**Surface energy and mean nearest-neighbour distance across films with (110) faces**

Using UPET with PET-OMat-S, we obtained the surface energy and mean nearest-neighbour distance of 10 films with (110) faces, listed in the table below.

| crystal | crystal structure | film | surface energy (J/m²) | mean nearest-neighbour distance (Å) |
|---|---|---|---|---|
| Sr2SeS(110) | P4/mmm | 9.3 Å | 0.35 | 3.037 |
| AlPd(110) | CsCl type | 6.5 Å | 1.08 | 2.621 |
| MgSnAs2(110) | I-42d | 8.7 Å | 0.53 | 2.610 |
| NiPt(110) | P4/mmm | 7.6 Å | 2.13 | 2.599 |
| InAgSe2(110) | I-42d | 4.4 Å | 0.22 | 2.560 |
| Al3InCu2(110) | Fmm2 | 4.4 Å | 0.85 | 2.534 |
| FeCo2Ge(110) | Heusler | 6.0 Å | 1.61 | 2.434 |
| VNi4Mo(110) | C2/m | 4.9 Å | 2.82 | 2.427 |
| TiSi2(110) | Fddd | 6.2 Å | 1.94 | 2.403 |
| FeNiB(110) | Fmmm | 5.3 Å | 2.40 | 2.037 |

In most pairs of crystals, the one with the higher surface energy has the smaller mean nearest-neighbour distance. AlPd(110) and InAgSe2(110) go against this tendency. AlPd(110) has the higher surface energy (1.08 J/m² against 0.22 J/m²), yet its mean nearest-neighbour distance, 2.621 Å, is larger than that of InAgSe2(110), 2.560 Å. A further exception is NiPt(110): its surface energy of 2.13 J/m² is higher than the 0.85 J/m² of Al3InCu2(110), yet its mean nearest-neighbour distance (2.599 Å) is larger than that of Al3InCu2(110) (2.534 Å). The mean nearest-neighbour distance spans from 2.037 Å for FeNiB(110) to 3.037 Å for Sr2SeS(110).